### Data on crystals that contain selenium: elastic constant C12, mean nearest-neighbour distance and elastic constant C11

This table gives elastic constant C12, mean nearest-neighbour distance and elastic constant C11 for 6 crystals that contain selenium. They were computed in VASP 6.6.1 at the HSE06 level.

| crystal | structure | C12 (GPa) | mean nearest-neighbour distance (Å) | C11 (GPa) |
|---|---|---|---|---|
| GaBiSeO6 | P312 | 137.9 | 1.880 | 296.74 |
| AlCuSe2 | I-42d | 58.2 | 2.411 | 97.45 |
| GaAgSe2 | I-42d | 46.6 | 2.484 | 74.48 |
| Ga2SiSe | I-42d | 45.5 | 2.429 | 94.04 |
| CdSe | wurtzite | 42.6 | 2.660 | 73.52 |
| Ca2InAgSe4 | I-42m | 36.1 | 2.676 | 43.61 |

Sorted by mean nearest-neighbour distance, the crystals stand in exactly the reverse order to that by elastic constant C11.